For 9 crystals that contain selenium, the table gives the mean nearest-neighbour distance, band gap, density and formation energy, all calculated in VASP 6.6.1 at the HSE06 level.

| crystal | mean nearest-neighbour distance (Å) | band gap (eV) | density (g/cm³) | formation energy (eV/atom) |
|---|---|---|---|---|
| HfTiSe4 (Pc) | 2.55 | 0.93 | 7.034 | -1.1740 |
| Mg3ZnSe4 (P-43m) | 2.52 | 3.20 | 3.701 | -1.2708 |
| Cd2SeS (I-42d) | 2.58 | 1.77 | 5.124 | -0.7478 |
| Hg3PbSe4 (P-43m) | 2.73 | 0.79 | 7.284 | -0.3009 |
| ZnCuAgSnSe4 (C2) | 2.49 | 0.97 | 5.573 | -0.5024 |
| PtSe (P4_2/m) | 2.43 | 0.97 | 11.587 | -0.5086 |
| ZnSnPbSe3 (P3m1) | 2.66 | 1.15 | 5.292 | -0.4780 |
| Pb3TeSe2 (P2/m) | 3.12 | 0.61 | 8.070 | -0.5451 |
| Ca5TeSe4 (I4/m) | 2.95 | 2.84 | 3.885 | -2.1196 |

The largest band gap in the table belongs to Mg3ZnSe4, at 3.20 eV, and the smallest band gap belongs to Pb3TeSe2, at 0.61 eV. There is a general tendency here: the density is mostly lower where the band gap is larger. Compare PtSe with Hg3PbSe4. Although the band gap of PtSe is larger (0.97 eV against 0.79 eV), its density is higher, at 11.587 g/cm³ against 7.284 g/cm³.